We calculated the minimum direct gap and effective hole mass of 11 crystals that contain germanium with r2SCAN. The runs were done in VASP 6.6.1. The table below collects the results.

```
crystal    structure  minimum direct gap (eV)  hole mass (mₑ)
SrGeTeS6        P312                      0.6            1.79
CsGeBr2Cl         Cm                      1.6            0.19
GeSnN2          Ima2                      1.8            0.58
TiSiGe2O8       Cmmm                      2.3            1.52
ZrHf2GeO8       C2/m                      3.0            2.03
Hf2SiGeO8       Imm2                      3.2            1.70
Ge2Bi2O7       Fd-3m                      3.5            2.69
Mg4GeSnO8       P2/m                      3.9            1.71
Si2GeO6         C2/c                      4.6            2.29
SiGeO4          P312                      5.1            2.12
SiGeO4          P6_3                      5.2            2.13
```

We observe a positive trend between the minimum direct gap and the effective hole mass. Exceptions may occur. The trend does not hold for TiSiGe2O8 and SrGeTeS6. TiSiGe2O8 has a minimum direct gap of 2.3 eV, which is larger than the 0.6 eV of SrGeTeS6. Its effective hole mass of 1.52 mₑ is still smaller than the 1.79 mₑ of SrGeTeS6. Among these crystals, the effective hole mass is largest for Ge2Bi2O7 (2.69 mₑ). It is smallest for CsGeBr2Cl (0.19 mₑ). The mean effective hole mass is 2.02 mₑ over the 8 crystals that contain oxygen. It is 0.85 mₑ over the remaining crystals.